Calculated electron affinity, band gap and ionisation energy of films with (010) faces

The table below lists the electron affinity, band gap and ionisation energy of 16 films with (010) faces, as calculated with PW91 in VASP. The crystal structures used in these calculations had previously been relaxed with PBEsol.

| crystal | crystal structure | film | electron affinity (eV) | band gap (eV) | ionisation energy (eV) |
|---|---|---|---|---|---|
| ZrHfO4(010) | P2_1/m | 7.1 Å | 2.34 | 3.52 | 5.86 |
| Ca2SnO4(010) | Pbam | 14.5 Å | 2.35 | 2.79 | 5.14 |
| YScN2(010) | C2/m | 8.3 Å | 2.66 | 0.28 | 2.94 |
| ScAlN2(010) | C2/m | 4.5 Å | 3.44 | 0.38 | 3.82 |
| YTaO4(010) | P2/c | 16.3 Å | 3.56 | 4.11 | 7.67 |
| In3SbAsP(010) | Imm2 | 4.4 Å | 3.80 | 1.00 | 4.80 |
| YNbO4(010) | P2/c | 10.8 Å | 3.93 | 3.13 | 7.07 |
| Ge2SnTe2Se(010) | Cm | 4.2 Å | 3.99 | 0.50 | 4.49 |
| CdAs(010) | Pbca | 11.7 Å | 4.17 | 0.49 | 4.66 |
| Sc2GeTe2Se2(010) | Imm2 | 8.5 Å | 4.20 | 0.56 | 4.76 |
| Ta2O5(010) | Cmmm | 13.0 Å | 4.70 | 0.95 | 5.65 |
| SiSnSeO3(010) | – | 9 Å, Se at the surface | 4.79 | 0.71 | 5.50 |
| Ge2SiN4(010) | P2_1/m | 7.6 Å | 4.99 | 0.97 | 5.96 |
| HfSiO4(010) | Cmmm | 13.0 Å | 5.70 | 1.57 | 7.27 |
| SnSiO4(010) | – | 9 Å, O at the surface | 5.83 | 2.04 | 7.87 |
| GeSnO4(010) | P2_1/c | 4.6 Å | 6.17 | 2.07 | 8.24 |

Among the crystals in the table, YTaO4(010) has the largest band gap, at 4.11 eV, while YScN2(010) has the smallest, at 0.28 eV. A larger band gap is usually accompanied by a higher ionisation energy in this table. Not every crystal fits. ZrHfO4(010) has a larger band gap than SnSiO4(010) (3.52 eV against 2.04 eV), but a lower ionisation energy (5.86 eV against 7.87 eV). Similarly, whereas Ca2SnO4(010) has a larger band gap than Ge2SiN4(010) (2.79 eV and 0.97 eV respectively), the ionisation energy of Ca2SnO4(010) is lower than that of Ge2SiN4(010), with values of 5.14 eV and 5.96 eV.